**Computed band gaps for crystals that contain sodium**

I calculated the band gaps of 8 crystals that contain sodium with r2SCAN, running the unnamed code, and set out the values in the table below. The atomic positions and cell shapes are those obtained by an earlier relaxation with PBE. Unlike the other columns, the mean atomic mass requires no calculation of the kind described here, since it is fixed by the formula.

```
crystal     structure  mean atomic mass (u)  band gap (eV)
NaTaH3O           P-1                  37.2          0.000
Na2AgF4          Cmmm                  32.8          0.000
Na2AgBi3S6       C2/m                  81.1          1.201
Na3ScCl6       P2_1/c                  32.7          4.476
Na6BiSb         P-6m2                  58.6          0.500
Na3Hg2         P4/mbm                  94.0          0.000
NaMnO2           C2/m                  27.5          2.219
Na2CrFeF6        C2/m                  26.8          0.000
```

Between band gap and mean atomic mass the table shows no evident connection.